For 11 films with (010) faces, the table gives the density of states near the Fermi level and work function as calculated with RPBE in SIESTA 5.4.2. PBEsol supplies the relaxed structures on which these calculations rest.

| crystal | crystal structure | film | DOS within 0.2 eV of the Fermi level (states/eV per atom) | work function (eV) |
|---|---|---|---|---|
| TiSiGe(010) | Fdd2 | 4.3 Å | 0.725 | 3.8 |
| W2C(010) | Pbcn | 6.0 Å | 0.633 | 3.8 |
| SiC(010) | Cm | 7.2 Å | 0.219 | 4.6 |
| Si2GeC(010) | Cm | 5.1 Å | 0.391 | 4.8 |
| WMoSi3Ge(010) | Amm2 | 6.8 Å | 0.638 | 4.0 |
| HfTiSi2(010) | Pmc2_1 | 15.3 Å | 0.603 | 3.5 |
| ZrHfCo4Si4(010) | C2/m | 3.7 Å | 0.919 | 4.3 |
| W3Mo2(010) | Fmmm | 6.7 Å | 0.937 | 4.4 |
| Fe2Co(010) | Fmmm | 9.9 Å | 0.719 | 4.5 |
| TiTa(010) | Cmmm | 6.9 Å | 1.727 | 4.1 |
| FeCo(010) | Cmmm | 12.0 Å | 0.855 | 4.5 |

Here the density of states near the Fermi level gives no clear guide to the work function. The work function is largest for Si2GeC(010) and smallest for HfTiSi2(010): 4.8 eV against 3.5 eV. On average, the work function is 3.8 eV for the 3 crystals that contain titanium and 4.4 eV for the others.